## Mean nearest-neighbour distance and density for a set of crystals that contain selenium

For 8 crystals that contain selenium, the mean nearest-neighbour distance and density given here were calculated with Stillinger-Weber, using LAMMPS. Unlike the other columns, the mean atomic mass comes from the formula alone and not from the calculations.

```
crystal	mean atomic mass (u)	mean nearest-neighbour distance (Å)	density (g/cm³)
Zn3CdSe2S2 (Fmm2)	66.33	2.4122	4.881
Zn2CdSeS2 (I-4m2)	64.38	2.4163	4.740
ZnHg2SeS2 (Imm2)	101.61	2.4413	6.933
Zn3HgSe4 (P-43m)	89.08	2.4820	6.168
ZnCd3Te2Se2 (Pm)	101.97	2.5899	5.769
Zn2Hg3Te4Se (Cm)	132.19	2.6345	7.263
Hg5TeSe4 (I-4m2)	144.64	2.6543	8.226
Zn2Cd3Te4Se (I-4m2)	105.74	2.6657	5.780
```

Taken as a whole, the table shows a tendency for the mean nearest-neighbour distance to be larger in crystals whose mean atomic mass is higher. For Zn3CdSe2S2 (mean atomic mass 66.33 u, mean nearest-neighbour distance 2.4122 Å) and Zn2CdSeS2 (mean atomic mass 64.38 u, mean nearest-neighbour distance 2.4163 Å), the tendency fails: the higher mean atomic mass belongs to Zn3CdSe2S2, yet its mean nearest-neighbour distance is smaller. The mean nearest-neighbour distance ranges from 2.4122 Å for Zn3CdSe2S2 to 2.6657 Å for Zn2Cd3Te4Se.